Computed maximum zone-centre phonon frequency without LO shift, volume per atom and formation energy of selected crystals that contain lead

For 8 crystals that contain lead, the table lists maximum zone-centre phonon frequency without LO shift, volume per atom and formation energy as calculated at the MACE-MPA-0 level in MACE 0.3.16.

\begin{tabular}{lrrrr}
\hline
crystal & structure & max. phonon at Γ, no LO shift (cm⁻¹) & volume per atom (Å³) & formation energy (eV/atom) \\
\hline
Sc2PbB2O7 & R32 & 1161.07 & 17.19 & -2.77 \\
Zr2HfPb3Se9 & P3m1 & 227.56 & 30.28 & -0.86 \\
BaPb3O4 & I4mm & 449.92 & 23.60 & -1.58 \\
ZrHf2Pb3O9 & Cmm2 & 718.33 & 14.78 & -2.68 \\
TaPb2BiO6 & P4/mmm & 758.71 & 15.63 & -1.69 \\
BaZrSnPbO6 & Pmmm & 715.89 & 14.75 & -2.45 \\
MgPbSeC & R3m & 446.26 & 23.80 & 0.50 \\
SrNb2Pb3O9 & P-3m1 & 810.46 & 16.43 & -2.19 \\
\hline
\end{tabular}

The maximum zone-centre phonon frequency without LO shift ranges from 227.56 cm⁻¹ for Zr2HfPb3Se9 to 1161.07 cm⁻¹ for Sc2PbB2O7. As a rule, a higher formation energy goes with a lower maximum zone-centre phonon frequency without LO shift here, with some exceptions. The tendency does not hold for TaPb2BiO6 and BaZrSnPbO6. Although TaPb2BiO6 has the higher formation energy, -1.69 eV/atom compared with -2.45 eV/atom, its maximum zone-centre phonon frequency without LO shift of 758.71 cm⁻¹ is higher than the 715.89 cm⁻¹ of BaZrSnPbO6.